Here we have 6 crystals that contain cadmium, and for each one the table lists the electronic permittivity, shear modulus, transverse speed of sound and elastic constant C12, all calculated with PBEsol in the unnamed code.

```
crystal                    electronic relative permittivity  shear modulus (GPa)  transverse speed of sound (km/s)  C12 (GPa)
Cd2SiGeN4 (I-4)                                        6.25                 80.3                               3.5     127.51
NaCdAgSiS4 (I-4)                                       5.52                 15.0                               2.0      47.28
Be5CdTe6 (P31m)                                        7.78                 33.2                               2.5      36.84
LiAlCd2Se4 (I-42m)                                     6.17                 16.1                               1.9      35.31
RbCdF3 (cubic perovskite)                              2.48                 24.2                               2.2      35.11
Na6CdBr8 (Fm-3m)                                       3.06                 10.2                               1.7       8.62
```

Of all the crystals here, Cd2SiGeN4 gives the highest shear modulus, 80.3 GPa, and Na6CdBr8 the lowest shear modulus, 10.2 GPa. Most of the time, the crystal with the higher shear modulus is also the one with the higher transverse speed of sound. Take LiAlCd2Se4 and NaCdAgSiS4, though. The shear modulus of LiAlCd2Se4 is higher, 16.1 GPa to 15.0 GPa, but its transverse speed of sound, at 1.9 km/s, is lower than the 2.0 km/s of NaCdAgSiS4.